## Results for crystals that contain silicon: volume per atom, density, Young's modulus and bulk modulus

We consider 7 crystals that contain silicon. Their volume per atom, density, Young's modulus and bulk modulus were computed in VASP at the LDA level and are listed below.

```
crystal            volume per atom (Å³)  density (g/cm³)  Young's modulus (GPa)  bulk modulus (GPa)
ZrSi (rock salt)                   18.7            5.287                    135              126.31
SiGe (P3m1)                        20.9            3.995                    139               84.68
WMoSi4 (C2/m)                      13.2            8.224                    461              231.19
TiSiC2 (P-4m2)                     11.4            3.644                    198              199.72
Co3NiSi2 (P2_1/m)                  10.1            7.982                    299              261.38
TiSi3C4 (P3m1)                     10.8            3.462                    262              211.03
NiIrSi4 (P4/mmm)                   14.0            7.193                    149              187.62
```

Among these crystals, the volume per atom of SiGe is largest, namely 20.9 Å³. That of Co3NiSi2 is smallest, namely 10.1 Å³. The bulk modulus and the volume per atom tend to move in opposite directions. Where the bulk modulus is higher, the volume per atom is mostly smaller. Compare WMoSi4 and TiSiC2. The bulk modulus of WMoSi4 is higher, at 231.19 GPa against 199.72 GPa. Yet its volume per atom is larger: 13.2 Å³ against 11.4 Å³.